Below are Young's modulus, bulk modulus, Poisson's ratio and density of 8 crystals that contain palladium. All values come from LDA calculations in VASP.

\begin{tabular}{lrrrrr}
\hline
crystal & structure & Young's modulus (GPa) & bulk modulus (GPa) & Poisson's ratio & density (g/cm³) \\
\hline
AuPd & P4/mmm & 150.2 & 211.71 & 0.38 & 16.397 \\
Li2AuPd & Heusler & 82.3 & 95.44 & 0.36 & 10.359 \\
PdSn2 & fluorite & 66.9 & 101.46 & 0.39 & 8.732 \\
Li2PdSb & F-43m & 88.7 & 83.25 & 0.32 & 6.627 \\
CaPd & CsCl type & 56.6 & 71.39 & 0.37 & 6.088 \\
Rb2PdC2 & P-3m1 & 42.7 & 40.46 & 0.32 & 4.085 \\
Na2PdC2 & P-3m1 & 61.0 & 54.67 & 0.31 & 3.444 \\
K2PdC2 & P-3m1 & 47.7 & 43.56 & 0.32 & 3.122 \\
\hline
\end{tabular}

The density and the bulk modulus largely follow each other: a higher density usually comes with a higher bulk modulus. Against this tendency, Li2AuPd has a higher density than PdSn2 (10.359 g/cm³ against 8.732 g/cm³) and still a lower bulk modulus (95.44 GPa against 101.46 GPa).

Separating the 3 crystals that contain carbon gives a mean density of 3.550 g/cm³ for them and 9.641 g/cm³ for the rest. The series Na2PdC2 3.444 g/cm³, K2PdC2 3.122 g/cm³, Rb2PdC2 4.085 g/cm³ varies one element down a group, and the density rises at some steps and falls at others.